## Maximum gap near the Fermi level, distance to the site's neighbours, substitution energy and change in volume per atom of point defects in crystals that contain titanium

For 8 point defects in crystals that contain titanium, the maximum gap near the Fermi level, distance to the site's neighbours, substitution energy and change in volume per atom were calculated with PBEsol using the unnamed plane-wave code. The results are given in the table.

```
crystal	crystal structure	defect	max. gap near the Fermi level (eV)	mean distance to neighbours (Å)	substitution energy (eV)	change in volume (%)
TiAl2O5	Cmcm	Cd-doped, cell of 48 atoms	2.62	2.17	7.6	3.168
TiO2	Pnma	Nb-doped, cell of 24 atoms	2.78	1.92	1.7	2.717
ZrTiPb2O6	Pmm2	Cl-doped, cell of 40 atoms	2.46	2.46	2.8	2.714
Ti2AlPt2P	R3m	Au-doped, cell of 24 atoms	0.66	2.61	2.2	1.150
ZrTiO4	Pmc2_1	N-doped, cell of 24 atoms	2.34	2.06	5.6	0.769
TiSiC2	R3m	Al-doped, −1% biaxial strain in the (0001) plane, cell of 64 atoms	1.14	2.02	1.5	0.155
SrTiO3	I4/mcm	Ge-doped, cell of 40 atoms	2.03	1.91	4.4	-0.796
PbTiO3	P4mm	Pt-doped, cell of 30 atoms	2.03	1.99	8.2	-2.394
```

No clear relation between the change in volume per atom and the substitution energy is apparent in this table. Pt-doped PbTiO3 has the highest substitution energy of all entries, 8.2 eV, while Al-doped TiSiC2 has the lowest substitution energy, 1.5 eV. Only neutral defects are considered, with the pure elements as reservoirs for the exchanged atoms.